For 10 point defects in crystals that contain zinc, the defect formation energy and outward shift of the neighbours were calculated with MACE-MPA-0 in MACE 0.3.16 and collected in the table below.

| crystal | crystal structure | defect | defect formation energy (eV) | mean outward shift of neighbours (Å) |
|---|---|---|---|---|
| ZnCdO2 | P4/mmm | Zn-on-Cd antisite, cell of 32 atoms | −0.81 | −0.11 |
| ZnCd3Se4 | P-43m | Se vacancy, cell of 31 atoms | 2.58 | −0.33 |
| ZnAg3 | P6_3/mmc | Zn-on-Ag antisite, cell of 24 atoms | 0.06 | −0.02 |
| Mg3Zn4CdO8 | Pm | Mg vacancy (site 2 of 3), cell of 31 atoms | 6.64 | 0.33 |
| Mg2ZnCdO4 | P3m1 | Zn vacancy, cell of 31 atoms | 4.68 | 0.19 |
| Zn4GeSnO8 | F-43m | Sn-on-Zn antisite, cell of 28 atoms | 1.36 | −0.02 |
| Zr3ZnCu2 | Fd-3m | Zn-on-Zr antisite, cell of 24 atoms | −0.02 | −0.05 |
| Zn3CdS4 | P3m1 | Cd vacancy, cell of 31 atoms | 2.86 | −0.21 |
| MgZn3O4 | Cm | Mg vacancy (site 1 of 2), cell of 31 atoms | 6.93 | 0.18 |
| MgZn2O3 | C2/m | Zn vacancy (site 2 of 2), cell of 23 atoms | 3.55 | 0.11 |

Of the crystals listed, the Mg vacancy in MgZn3O4 had the highest defect formation energy, 6.93 eV, and the Zn-on-Cd antisite in ZnCdO2 had the lowest defect formation energy, −0.81 eV. A higher defect formation energy mostly went together with a larger outward shift of the neighbours. Compared with the Zn-on-Zr antisite in Zr3ZnCu2, the Se vacancy in ZnCd3Se4 had a higher defect formation energy, 2.58 eV against −0.02 eV, but a smaller outward shift of the neighbours, −0.33 Å against −0.05 Å, contrary to the tendency. Taken separately, the 4 crystals that contain magnesium averaged 5.45 eV in defect formation energy, while the others averaged 1.00 eV. The defects were taken as neutral, and their energies were given for atoms exchanged with the pure elements.